# Crystals that contain strontium: computed densities

The following densities of 10 crystals that contain strontium were calculated with VASP at the PBE level. The formula alone fixes the mean atomic mass, so this column is not a computed result.

| crystal | mean atomic mass (u) | density (g/cm³) |
|---|---|---|
| Sr2Pd4BiAs2P (P4mm) | 99 | 7.694 |
| Sr3Ru2SnO9 (P4/mmm) | 49 | 6.196 |
| SrLaInO4 (I4mm) | 58 | 6.113 |
| SrCr2As2 (I4/mmm) | 68 | 5.615 |
| Sr2NbAlO6 (P4/mmm) | 39 | 5.265 |
| SrCaCu2O4 (I4/mmm) | 40 | 5.120 |
| SrTiO3 (R3m) | 37 | 4.939 |
| Sr4Te3Se (Pm-3m) | 102 | 4.628 |
| Sr3SiSe (P3m1) | 74 | 3.462 |
| SrMg2 (cubic Laves) | 45 | 2.401 |

The density of Sr2Pd4BiAs2P, 7.694 g/cm³, is the highest density listed, while that of SrMg2, 2.401 g/cm³, is the lowest density. In this set, mean atomic masses and densities vary without any clear connection.